### Computed density, formation energy and volume per atom for crystals that contain nitrogen

Listed below are 20 crystals that contain nitrogen with their density, formation energy and volume per atom, all calculated with MACE-MPA-0 using MACE 0.3.16.

| crystal | structure | density (g/cm³) | formation energy (eV/atom) | volume per atom (Å³) |
|---|---|---|---|---|
| La8Se3N4O3 | Pm | 5.898 | −2.1653 | 22.7 |
| Zr6CN5 | Cmmm | 7.058 | −1.6428 | 12.3 |
| Zr3NbN4 | I4/mmm | 7.365 | −1.5492 | 11.9 |
| ScAlN2 | P-3m1 | 4.153 | −1.5246 | 10.0 |
| Ti3NbCN3 | R3m | 6.027 | −1.4221 | 10.0 |
| ScAl3N4 | P-43m | 3.255 | −1.4210 | 11.6 |
| ZrNb2N3 | C2/m | 7.657 | −1.2240 | 11.5 |
| HfNbCN | R3m | 10.712 | −1.1474 | 11.5 |
| Zr4C3N | R-3m | 6.654 | −1.1264 | 12.9 |
| Al4GaBN6 | P3m1 | 3.744 | −1.0683 | 10.1 |
| Hf4CN | I-4m2 | 12.887 | −0.9659 | 15.9 |
| TaNb2N3 | Cmmm | 10.228 | −0.9306 | 11.1 |
| Nb3CN2 | P-6m2 | 7.886 | −0.7354 | 11.2 |
| AlGa4N5 | R3m | 5.442 | −0.7081 | 11.5 |
| Ba2H3S6N | P-62m | 2.917 | −0.6124 | 23.0 |
| YGa2N3 | Immm | 6.451 | −0.5213 | 11.6 |
| Nb2RuN3 | P-3m1 | 8.609 | −0.4282 | 10.6 |
| AlFe3N4 | R3m | 5.158 | −0.2902 | 10.1 |
| GaN | NiAs type | 7.178 | 0.0194 | 9.7 |
| InBSbN | R3m | 6.007 | 0.1033 | 18.1 |

Among these crystals, the density is highest for Hf4CN (12.887 g/cm³) and lowest for Ba2H3S6N (2.917 g/cm³). Sorting by the volume per atom gives no clear order in the density. Density follows from two quantities, the mean atomic mass and the volume per atom. It is their ratio. For a mass in u and a volume in Å³, the factor 1.6605 converts this ratio to g/cm³. The volume per atom is almost equal for ScAl3N4 and ZrNb2N3, at 11.6 Å³ and 11.5 Å³. Their densities differ clearly, at 3.255 g/cm³ and 7.657 g/cm³. Averaged over the 5 crystals that contain aluminium, the density is 4.350 g/cm³. The remaining crystals average 7.569 g/cm³.